Listed below are the entropy at 298 K and volume per atom of 13 crystals that contain hafnium. None of the values is taken from experiment: each was calculated with PBEsol, with Quantum ESPRESSO used for the runs.

| crystal | structure | entropy at 298 K (J/(K·mol of atoms)) | volume per atom (Å³) |
|---|---|---|---|
| HfGeO4 | I4_1/a | 17 | 10.27 |
| HfGaNi2 | Heusler | 37 | 13.50 |
| HfTi3H8 | I4/mmm | 10 | 7.36 |
| Hf2VB6 | R-3m | 13 | 9.14 |
| Hf4CN3 | Pm-3m | 21 | 11.58 |
| HfTi2CN2 | I4/mmm | 18 | 10.36 |
| HfMo2 | cubic Laves | 33 | 17.51 |
| HfTaB4 | Pmmm | 15 | 9.36 |
| Hf4C3N | Pm-3m | 20 | 12.03 |
| HfBe | CsCl type | 26 | 14.81 |
| HfZnAu2 | Heusler | 48 | 17.06 |
| HfInAu2 | Heusler | 49 | 18.67 |
| HfAu2 | I4/mmm | 44 | 17.88 |

Crystals with a higher entropy at 298 K are generally found to have a larger volume per atom as well, although the trend is not followed in every case. Exceptions do occur. For HfGaNi2, an entropy at 298 K of 37 J/(K·mol of atoms) is found together with a volume per atom of 13.50 Å³, and for HfMo2, an entropy at 298 K of 33 J/(K·mol of atoms) together with a volume per atom of 17.51 Å³. Thus HfGaNi2 has the higher entropy at 298 K, but its volume per atom is smaller. A mean entropy at 298 K of 47 J/(K·mol of atoms) is obtained for the 3 crystals that contain gold, and one of 21 J/(K·mol of atoms) for the rest. The highest entropy at 298 K in the table is found for HfInAu2, at 49 J/(K·mol of atoms), and the lowest entropy at 298 K for HfTi3H8, at 10 J/(K·mol of atoms).